Crystals that contain scandium with their computed mean nearest-neighbour distance and minimum direct gap

Listed are 11 crystals that contain scandium together with their mean nearest-neighbour distance and minimum direct gap. The numbers come from calculations with rev-vdW-DF2, run in VASP 6.6.1. Unlike the other columns, the mean atomic mass comes from the formula alone and needs no calculation.

| crystal | structure | mean nearest-neighbour distance (Å) | minimum direct gap (eV) | mean atomic mass (u) |
|---|---|---|---|---|
| ScTaO4 | P-4m2 | 2.022 | 2.9 | 48 |
| Sc3GaN4 | Pmmm | 2.202 | 0.5 | 33 |
| ScHO2 | P2_1/m | 1.541 | 4.2 | 19 |
| ScN | P6_3/mmc | 2.142 | 1.1 | 29 |
| ScInH2F2 | R3m | 2.040 | 1.3 | 33 |
| Sc2GeSb2Te7 | P3m1 | 2.938 | 0.5 | 108 |
| Sc2Ge2Se2S3 | P3m1 | 2.643 | 0.9 | 54 |
| Sc2Ge2S5 | P-3m1 | 2.598 | 0.9 | 44 |
| ScBiO3 | P4mm | 2.068 | 2.2 | 60 |
| Sc2B3N5 | Fmm2 | 1.557 | 1.4 | 19 |
| LaScO3 | P2/m | 2.192 | 3.1 | 46 |

The mean nearest-neighbour distance spans a range from 1.541 Å for ScHO2 up to 2.938 Å for Sc2GeSb2Te7, which mark the smallest and largest values in the set. Crystals with a larger mean nearest-neighbour distance tend to have a smaller minimum direct gap, though the trend has exceptions. The trend does not hold for LaScO3 compared with ScInH2F2. Although LaScO3 has the larger mean nearest-neighbour distance, 2.192 Å against 2.040 Å, its minimum direct gap of 3.1 eV is larger than the 1.3 eV of ScInH2F2.